# Formation energy, lattice parameter a and density of states near the Fermi level for crystals of space group Pmn2_1 that contain silicon

We calculated the formation energy, lattice parameter a and density of states near the Fermi level for 13 crystals of space group Pmn2_1 that contain silicon with LDA in SIESTA, and the results are listed below. You do not need a calculation for the mean atomic mass: it comes straight from the formula.

```
crystal	formation energy (eV/atom)	a (Å)	DOS within 0.2 eV of the Fermi level (states/eV per atom)	mean atomic mass (u)
ZrPtSi2	-0.796	4.053	0.27	85.6
TiPdSiGe	-0.497	3.969	0.34	63.8
TiNiSiGe	-0.477	3.816	0.32	51.8
TiCoSiGe	-0.496	3.777	0.53	51.9
ZrCoSi2	-0.774	3.774	0.44	51.6
ZrTiSi2	-0.939	3.672	0.29	48.8
PtIrSiGe	-0.568	3.581	0.15	122.0
PtIrSi2	-0.792	3.517	0.13	110.9
NiPtSi2	-0.637	3.469	0.27	77.5
PdIrSi2	-0.717	3.469	0.18	88.7
CoPtSiGe	-0.487	3.436	0.28	88.7
CoIrSi2	-0.673	3.012	0.40	76.8
Ru2SiGe	-0.370	2.950	0.68	75.7
```

The highest density of states near the Fermi level belongs to Ru2SiGe (0.68 states/eV per atom), and the lowest to PtIrSi2 (0.13 states/eV per atom). Crystals with a higher mean atomic mass mostly have a lower density of states near the Fermi level.

Here is one case that does not fit: the mean atomic mass is 75.7 u for Ru2SiGe and 48.8 u for ZrTiSi2, while the density of states near the Fermi level is 0.68 states/eV per atom for Ru2SiGe and 0.29 states/eV per atom for ZrTiSi2, so Ru2SiGe has the higher density of states near the Fermi level of the two. CoIrSi2 and Ru2SiGe have nearly the same mean atomic mass (76.8 u and 75.7 u), but clearly different values of the density of states near the Fermi level: 0.40 states/eV per atom and 0.68 states/eV per atom.